**Computed values of mean nearest-neighbour distance and band gap for crystals of four elements**

Calculations with SCAN in VASP yield the mean nearest-neighbour distance and band gap of 14 crystals of four elements, which the table collects.

| crystal | structure | mean nearest-neighbour distance (Å) | band gap (eV) |
|---|---|---|---|
| Ba2LaNbO6 | P4/mmm | 2.285 | 0.0 |
| TiW2MoSi8 | Cmmm | 2.606 | 0.0 |
| ZrHf2NbO8 | Pmm2 | 2.042 | 0.0 |
| HfCo6SiGe5 | P6mm | 2.404 | 0.0 |
| Hf2WMoSi8 | Cmm2 | 2.612 | 0.0 |
| Ba2NbSbO6 | P4/mmm | 2.242 | 0.0 |
| Sr2HfRuO6 | P4/mmm | 2.157 | 0.0 |
| Al2GaInSe6 | P-3m1 | 2.517 | 0.0 |
| Sc2Au2GeSn | P-4m2 | 2.720 | 0.4 |
| Ba2ScNbO6 | P4/mmm | 2.181 | 0.8 |
| LaZnPO | P4/nmm | 2.414 | 0.9 |
| NbPbAsO6 | P312 | 1.944 | 1.5 |
| Cs2Pb2I5Br | I4/mmm | 3.341 | 1.6 |
| MgZrTiO5 | Amm2 | 1.960 | 3.4 |

The mean nearest-neighbour distance ranges from 1.944 Å for NbPbAsO6 to 3.341 Å for Cs2Pb2I5Br. The mean nearest-neighbour distance does not follow the band gap in any recognisable way within this table.

Calculations of this kind do not show whether all of these crystals can be made, and some of them exist only on paper.